Computed shear modulus and transverse speed of sound: crystals of space group Cm

In the table, 10 crystals of space group Cm are given with their shear modulus and transverse speed of sound, which were obtained from MACE-MPA-0 calculations in MACE.

| crystal | shear modulus (GPa) | transverse speed of sound (km/s) |
|---|---|---|
| Na4Mg4Sb3P | 11.7 | 2.1 |
| Al3In3Bi2SbAs3 | 13.2 | 1.6 |
| Al2GaSb2As | 27.2 | 2.5 |
| GaIn2AsP2 | 28.9 | 2.5 |
| Al3In2As2P3 | 34.4 | 3.0 |
| Al3Ga3As2P4 | 40.0 | 3.3 |
| Ge4SN4O | 45.2 | 3.2 |
| CoNiPd2 | 68.8 | 2.6 |
| Sc3Ga2InN6 | 104.0 | 4.2 |
| Ta4Nb2C3 | 106.9 | 2.9 |

Of all crystals in the table, Na4Mg4Sb3P has the lowest shear modulus (11.7 GPa) and Ta4Nb2C3 the highest (106.9 GPa). When the crystals are compared by transverse speed of sound, those with the higher values are mostly found to have a higher shear modulus too.

Al3Ga3As2P4 and Ta4Nb2C3 go against this. Although the transverse speed of sound of Al3Ga3As2P4 (3.3 km/s) is higher than that of Ta4Nb2C3 (2.9 km/s), a lower shear modulus is obtained for Al3Ga3As2P4: 40.0 GPa against 106.9 GPa. The mean shear modulus is 17.4 GPa for the 3 crystals that contain antimony and 61.2 GPa for all others.